## On the Young's modulus and elastic constant C44 of crystals that contain lead

We calculated the Young's modulus and elastic constant C44 of 9 crystals that contain lead with PET-OMAD-S, running UPET, and the values are set out in the table below.

```json
[
  {"crystal": "KPbCl3", "structure": "cubic perovskite", "Young's modulus (GPa)": 23, "C44 (GPa)": 3},
  {"crystal": "Pb5Te4S", "structure": "I4/mmm", "Young's modulus (GPa)": 52, "C44 (GPa)": 8},
  {"crystal": "Sc2Pb2P2C", "structure": "P-6m2", "Young's modulus (GPa)": 40, "C44 (GPa)": 9},
  {"crystal": "KPb3", "structure": "R-3m", "Young's modulus (GPa)": 23, "C44 (GPa)": 10},
  {"crystal": "Li4AlAu2Pb", "structure": "R3m", "Young's modulus (GPa)": 57, "C44 (GPa)": 20},
  {"crystal": "Sc3GaPb", "structure": "Pm-3m", "Young's modulus (GPa)": 97, "C44 (GPa)": 25},
  {"crystal": "ZnWPb2O6", "structure": "Fm-3m", "Young's modulus (GPa)": 127, "C44 (GPa)": 51},
  {"crystal": "Sc3PbB", "structure": "Pm-3m", "Young's modulus (GPa)": 159, "C44 (GPa)": 59},
  {"crystal": "HfPbO3", "structure": "cubic perovskite", "Young's modulus (GPa)": 224, "C44 (GPa)": 68}
]
```

As a tendency, the elastic constant C44 increased along with the Young's modulus across the table. One exception was Pb5Te4S: its Young's modulus was higher than that of KPb3 (52 GPa against 23 GPa), yet its elastic constant C44, 8 GPa, was lower than the 10 GPa of KPb3.